Below are 7 crystals of space group P2_1/m that contain sulfur with their lattice parameter b and density, each calculated with rev-vdW-DF2 using CP2K 2026.2.

| crystal | b (Å) | density (g/cm³) |
|---|---|---|
| TiS3 | 3.3907 | 3.2 |
| PtSnSe2S2 | 3.7551 | 6.5 |
| HfS3 | 3.5726 | 5.7 |
| WMoSe3S | 3.2830 | 7.5 |
| Mo2SeS3 | 3.2207 | 5.4 |
| ReMoS4 | 3.1681 | 6.3 |
| GeSnSeS | 4.0265 | 5.0 |

In these crystals, the lattice parameter b does not follow the density in any clear way. The 3 crystals that contain molybdenum have a mean lattice parameter b of 3.2239 Å, the others a mean of 3.6862 Å. At 4.0265 Å, the lattice parameter b of GeSnSeS is the largest in the table. The smallest lattice parameter b belongs to ReMoS4, with 3.1681 Å.